**Surface energy and mean nearest-neighbour distance of films that contain indium**

I ran MACE-MPA-0+D3(BJ) calculations in MACE 0.3.16 for 14 films that contain indium and collected their surface energy and mean nearest-neighbour distance in the table below.

| crystal | crystal structure | film | surface energy (J/m²) | mean nearest-neighbour distance (Å) |
|---|---|---|---|---|
| ScInO3(11-20) | P3m1 | 11.8 Å | 1.5 | 2.0864 |
| InN(11-20) | wurtzite | 7.1 Å | 1.6 | 2.1282 |
| GaInO3(0001) | R-3 | 18.8 Å | 1.5 | 1.9954 |
| Ga3In2As5(010) | Cm | 8.2 Å | 0.7 | 2.4927 |
| Ga2In3As3P2(11-20) | R3m | 4.2 Å | 0.6 | 2.4450 |
| Ba3In2O6(101) | I4/mmm | 12.4 Å | 0.9 | 2.2663 |
| Sc2GaInO6(10-10) | P-3m1 | 8.7 Å | 1.1 | 2.0388 |
| Al2GaIn2As5(010) | Cm | 8.3 Å | 0.7 | 2.4837 |
| GaInSb2(11-20) | R3m | 8.9 Å | 0.6 | 2.6947 |
| In5AsP4(100) | Imm2 | 6.4 Å | 0.8 | 2.5374 |
| AlInO3(11-20) | R3c | 5.2 Å | 1.5 | 1.9188 |
| YScInN3(010) | Imm2 | 4.7 Å | 1.3 | 2.2534 |
| Al2In2PN3(010) | Cm | 3.5 Å | 1.2 | 1.9316 |
| In2O3(010) | Pbcn | 5.6 Å | 1.5 | 2.1087 |

Crystals with a larger mean nearest-neighbour distance tend to have a lower surface energy, though not in every case. One exception is InN(11-20): its mean nearest-neighbour distance is larger than that of Al2In2PN3(010) (2.1282 Å against 1.9316 Å), yet its surface energy is higher (1.6 J/m² against 1.2 J/m²). In5AsP4(100) and Ga2In3As3P2(11-20) are a second exception: In5AsP4(100) has the larger mean nearest-neighbour distance (2.5374 Å against 2.4450 Å), yet its surface energy of 0.8 J/m² is higher than the 0.6 J/m² of Ga2In3As3P2(11-20). GaInSb2(11-20) has the largest mean nearest-neighbour distance in the table, at 2.6947 Å, and AlInO3(11-20) the smallest mean nearest-neighbour distance, at 1.9188 Å.